# Computed volume per atom and elastic constant C44 of crystals of two elements

For 9 crystals of two elements we calculated the volume per atom and elastic constant C44 with PET-OMat-S in UPET, and the results are gathered in the table below.

```
crystal  structure  volume per atom (Å³)  C44 (GPa)
GeC3         P-4m2                   8.7     228.26
Mn2Al       I4/mmm                  11.5     173.66
CrAl5         R-3c                  14.9      76.10
Fe3Pd        P-3m1                  12.0      67.02
MgS      rock salt                  17.8      53.35
Ti3Ga     P6_3/mmc                  16.4      47.34
Lu5Sn3    P6_3/mcm                  26.5      45.60
PdO       P4_2/mmc                  12.9      33.97
ZrPt     CsCl type                  18.9      24.22
```

The highest elastic constant C44 in the table belongs to GeC3 (228.26 GPa), and the lowest to ZrPt (24.22 GPa). There is a general tendency for the volume per atom to be smaller in crystals whose elastic constant C44 is higher, with some exceptions. One exception to this is MgS, which has a higher elastic constant C44 than PdO (53.35 GPa against 33.97 GPa), yet its volume per atom of 17.8 Å³ is larger than the 12.9 Å³ of PdO.